Ionisation energy and band gap calculated for films that contain scandium

Below are the calculated ionisation energy and band gap of 7 films that contain scandium. All values come from HSE06 calculations in the unnamed code. The structures used here had been relaxed with PBE in a previous step.

| crystal | crystal structure | film | ionisation energy (eV) | band gap (eV) |
|---|---|---|---|---|
| Y2Sc2InN5(100) | C2/m | 19.2 Å | 3.112 | 0.25 |
| ScInN2(110) | P4/mmm | 4.6 Å | 4.134 | 0.64 |
| YSc4N5(100) | C2/m | 14.1 Å | 4.283 | 1.20 |
| Sc3GaN4(100) | I4/mmm | 9.0 Å | 4.389 | 2.06 |
| YScInN3(010) | Imm2 | 7.1 Å | 4.377 | 2.26 |
| Sc2TaNbO8(010) | Cmmm | 10.4 Å | 8.109 | 3.44 |
| GdScO3(100) | Pnma | 11.5 Å | 6.729 | 4.61 |

In this set, Y2Sc2InN5(100) has the lowest ionisation energy, 3.112 eV, and Sc2TaNbO8(010) the highest, 8.109 eV. Crystals with a larger band gap mostly have a higher ionisation energy as well. The tendency fails for YScInN3(010) and Sc3GaN4(100). Although YScInN3(010) has the larger band gap, 2.26 eV against 2.06 eV, its ionisation energy of 4.377 eV is lower than the 4.389 eV of Sc3GaN4(100). Of the crystals in the table, 3 contain indium. Their mean ionisation energy is 3.874 eV, while the others average 5.878 eV.